**Calculated maximum gap near the Fermi level and maximum atomic spin moment of point defects in crystals that contain nitrogen**

The 16 point defects in crystals that contain nitrogen in the table below are compared by their maximum gap near the Fermi level and maximum atomic spin moment, which were computed with VASP at the HSEsol level. The geometries were not relaxed as part of these calculations, but had been relaxed beforehand with r2SCAN.

| crystal | crystal structure | defect | max. gap near the Fermi level (eV) | max. spin moment of an atom (μB) |
|---|---|---|---|---|
| Cu3N | ReO3 type | 11.1% Si | 0.3 | 0.16 |
| Hf3N4 | I-43d | N interstitial, cell of 29 atoms | 1.0 | 0.29 |
| Li3BN2 | P4_2/mnm | Si-doped, cell of 24 atoms | 1.2 | 0.15 |
| MgSiN2 | I-42d | Sb-doped, cell of 40 atoms | 1.8 | 0.28 |
| Si3Sn3N8 | Pm | B-doped, cell of 28 atoms | 1.9 | 0.42 |
| BN | – | 25% Si, sheet | 2.0 | 0.26 |
| Si3Ge2SnN8 | C2 | Ga-doped, cell of 28 atoms | 2.2 | 0.50 |
| AlBN2 | R3m | N vacancy (site 1 of 4), cell of 31 atoms | 2.2 | 0.11 |
| Ge3N4 | I-43d | C-doped, cell of 28 atoms | 2.3 | 0.41 |
| ScAlN2 | R3m | Al interstitial, cell of 29 atoms | 2.6 | 0.21 |
| Si2SnN4 | P2_1/m | B-doped, cell of 28 atoms | 2.6 | 0.32 |
| ScAl5N6 | C2/m | C-doped, cell of 36 atoms | 2.7 | 0.28 |
| HfGe5N8 | I-4 | Al-doped, cell of 28 atoms | 2.9 | 0.07 |
| GaAlN2 | P3m1 | Fe-doped, cell of 32 atoms | 3.0 | 4.01 |
| GaAl3N4 | Pm | O-doped, cell of 32 atoms | 3.1 | 0.13 |
| Si3N4 | P6_3/m | N vacancy (site 1 of 2), cell of 27 atoms | 3.1 | 0.11 |

Taking only the 5 crystals that contain aluminium, the mean maximum gap near the Fermi level is 2.7 eV, while for the remaining crystals it is 1.9 eV. Comparing the maximum gap near the Fermi level with the maximum atomic spin moment, no clear relation between the two can be seen for these crystals.